The table lists 7 crystals of space group I4/mmm that contain nitrogen with their densities of states near the Fermi level. We calculated these values with PBEsol, using FLEUR MaX-R8.1. We used structures relaxed previously with r2SCAN. We list the mean atomic mass for reference. It derives from the formula, not from the calculations.

| crystal | DOS within 0.2 eV of the Fermi level (states/eV per atom) | mean atomic mass (u) |
|---|---|---|
| HfNb2N3 | 0.308 | 67.72 |
| Hf2Ru3N5 | 0.620 | 73.02 |
| Nb4N3 | 0.406 | 59.09 |
| Hf2TiCN2 | 0.274 | 74.15 |
| YSc4N5 | 0.026 | 33.88 |
| ZrHf3N4 | 0.305 | 85.34 |
| TiNb2N3 | 0.487 | 45.95 |

Hf2Ru3N5 has the highest density of states near the Fermi level in the table, at 0.620 states/eV per atom. YSc4N5 has the lowest, at 0.026 states/eV per atom. We find no clear trend between the mean atomic mass and the density of states near the Fermi level. With mean atomic masses of 73.02 u and 74.15 u, Hf2Ru3N5 and Hf2TiCN2 are almost equal in mean atomic mass. Their densities of states near the Fermi level, 0.620 states/eV per atom and 0.274 states/eV per atom, are well apart.